For 7 crystals of four elements, we calculated formation energy, density of states near the Fermi level and density with optPBE-vdW, using VASP 6.6.1. The results are given in the following table. Unlike the other columns, the mean atomic mass is taken from the formula and not from the calculations.

| crystal | structure | formation energy (eV/atom) | DOS within 0.2 eV of the Fermi level (states/eV per atom) | mean atomic mass (u) | density (g/cm³) |
|---|---|---|---|---|---|
| ZrNbW2N2 | Amm2 | −0.606 | 0.63 | 96.6 | 11.6 |
| TiPtSiGe | Pmn2_1 | −0.423 | 0.49 | 85.9 | 8.8 |
| TiMoTe2S2 | P-6m2 | −0.670 | 0.76 | 77.2 | 5.6 |
| Al3NiIrRu | P3m1 | −0.777 | 0.48 | 72.2 | 9.0 |
| Ti2TaSi4Ge2 | C222 | −0.360 | 0.32 | 59.4 | 6.5 |
| TiNiSiGe | Pmn2_1 | −0.342 | 0.37 | 51.8 | 6.0 |
| Ti2NbSi4Ge2 | C222 | −0.391 | 0.33 | 49.6 | 5.4 |

The formation energy and the density of states near the Fermi level tend to move in opposite directions: a higher formation energy usually comes with a lower density of states near the Fermi level. Against this trend, ZrNbW2N2 has a higher formation energy than Al3NiIrRu (−0.606 eV/atom versus −0.777 eV/atom), and still the density of states near the Fermi level of ZrNbW2N2 is higher: 0.63 states/eV per atom against 0.48 states/eV per atom. Crystals that contain germanium, of which there are 4, show a mean formation energy of −0.379 eV/atom, while the other crystals average −0.684 eV/atom.